## Calculated band gaps of crystals with the wurtzite structure

Calculated with PBE+D3(BJ) in VASP, the band gaps of 8 crystals with the wurtzite structure are collected in the table below. All calculations start from structures previously relaxed with PBE. Unlike the other columns, the mean atomic mass comes from the formula rather than from the calculations.

| crystal | mean atomic mass (u) | band gap (eV) |
|---|---|---|
| InN | 64.41 | 0.000 |
| ZnO | 40.69 | 0.727 |
| CdS | 72.23 | 1.101 |
| GaP | 50.35 | 1.282 |
| AlAs | 50.95 | 1.676 |
| GaN | 41.87 | 1.716 |
| SiC | 20.05 | 2.304 |
| AlN | 20.49 | 4.043 |

Among these crystals, AlN has the largest band gap, at 4.043 eV, while InN has the smallest, at 0.000 eV. Where the mean atomic mass is higher, the band gap is usually smaller. Compare AlAs and ZnO. Although the mean atomic mass of AlAs is higher (50.95 u against 40.69 u), its band gap (1.676 eV) is larger than the 0.727 eV of ZnO. Down one group of the periodic table, the series AlN 4.043 eV, GaN 1.716 eV, InN 0.000 eV shows a band gap that decreases at each step. The band gaps here come from PBE+D3(BJ), which usually gives values smaller than measured.